# Calculated band gap and surface energy for films that contain gallium

Below you'll find band gap and surface energy for 12 films that contain gallium. These are calculated values. I used GPAW 26.7.0 with PBEsol.

```
crystal	crystal structure	film	band gap (eV)	surface energy (J/m²)
Al2GaNi2(11-20)	P3m1	6.0 Å	0.00	1.755
GaNi2As(010)	Pmc2_1	17.0 Å	0.00	1.590
Ga2InCuO4(11-20)	P-6m2	7.5 Å	0.00	1.439
GaAs(110)	zinc blende	10.1 Å	0.69	0.693
VGaGe2(11-20)	P3m1	4.1 Å	0.00	0.671
Al4GaAs5(100)	Imm2	4.0 Å	1.83	0.656
Al2Ga3As5(010)	Cm	4.0 Å	1.65	0.606
Ga2In3Sb5(100)	C2	5.0 Å	0.00	0.574
GaInSbP(11-20)	P3m1	6.3 Å	0.26	0.396
Ga2TeSe(11-20)	R-3m	7.9 Å	0.00	0.394
AlGa2InS6(010)	Cm	5.5 Å	1.61	0.353
GaInBi2(001)	P-4m2	14.4 Å	0.00	0.292
```

Al2GaNi2(11-20) has the highest surface energy, at 1.755 J/m². GaInBi2(001) has the lowest, at 0.292 J/m². Sorting by band gap doesn't put the surface energies in any clear order.